### Effective electron mass and formation energy in crystals of space group Cm

This table covers 9 crystals of space group Cm. Its columns give the effective electron mass and formation energy. The numbers come from PBEsol calculations run in Quantum ESPRESSO 7.5.

| crystal | electron mass (mₑ) | formation energy (eV/atom) |
|---|---|---|
| YSc2InN4 | 0.41 | -1.4348 |
| AlGa6InN8 | 0.17 | -0.6236 |
| LiAsSe2 | 0.09 | -0.5602 |
| Ga3InAsP3 | 0.07 | -0.3149 |
| GaIn4AsP4 | 0.04 | -0.2287 |
| YSc2AlN4 | 0.25 | -1.7351 |
| AlIn3N4 | 0.07 | -0.3473 |
| Y2AlGa3N6 | 0.29 | -0.9694 |
| YSc2GaN4 | 0.30 | -1.4903 |

Which crystal has the largest effective electron mass? The answer is YSc2InN4, with 0.41 mₑ. The smallest effective electron mass is found for GaIn4AsP4, with 0.04 mₑ. There is a tendency in the table. Crystals with a larger effective electron mass generally show a lower formation energy. It holds for most crystals, but not necessarily for all. Not every crystal follows this trend. Compare YSc2InN4 with YSc2AlN4. YSc2InN4 has the larger effective electron mass of the two, 0.41 mₑ against 0.25 mₑ. Yet its formation energy is higher, -1.4348 eV/atom against -1.7351 eV/atom. In YSc2AlN4 0.25 mₑ, YSc2GaN4 0.30 mₑ, YSc2InN4 0.41 mₑ, the other elements stay the same. Only one element moves down a group. The effective electron mass goes up at every step of this series.